### Effective electron mass and band gap of crystals that contain calcium

The table below lists 10 crystals that contain calcium with their effective electron mass and band gap, all of them calculated with PBEsol+D3(BJ) in GPAW. The geometries used here come from an earlier relaxation with PBEsol.

| crystal | structure | electron mass (mₑ) | band gap (eV) |
|---|---|---|---|
| Ca2PI | R-3m | 0.4 | 1.484 |
| SrCaH4 | Pmn2_1 | 0.9 | 2.719 |
| CaSeO4 | I4_1/a | 0.5 | 3.448 |
| CaTeO4 | I4_1/a | 0.4 | 2.058 |
| CaH2 | Pnma | 0.7 | 2.801 |
| CaSO4 | I4_1/a | 1.2 | 6.090 |
| BaCaAsI | Pmm2 | 0.3 | 0.518 |
| BaCaPI | Pmm2 | 0.4 | 0.498 |
| CaMg2BiAs | P3m1 | 0.1 | 0.466 |
| BaCaH4 | Pmn2_1 | 1.1 | 2.112 |

The band gap and the effective electron mass go the same way on the whole, in that the larger the one, the larger the other, as a rule rather than without fail. The tendency does not hold for every pair. CaSeO4 has the larger band gap (3.448 eV against 2.112 eV for BaCaH4), yet its effective electron mass of 0.5 mₑ is smaller than that of BaCaH4, at 1.1 mₑ. In CaSO4 1.2 mₑ, CaSeO4 0.5 mₑ, CaTeO4 0.4 mₑ, one element steps down its group while the rest stay put, and each step lowers the effective electron mass.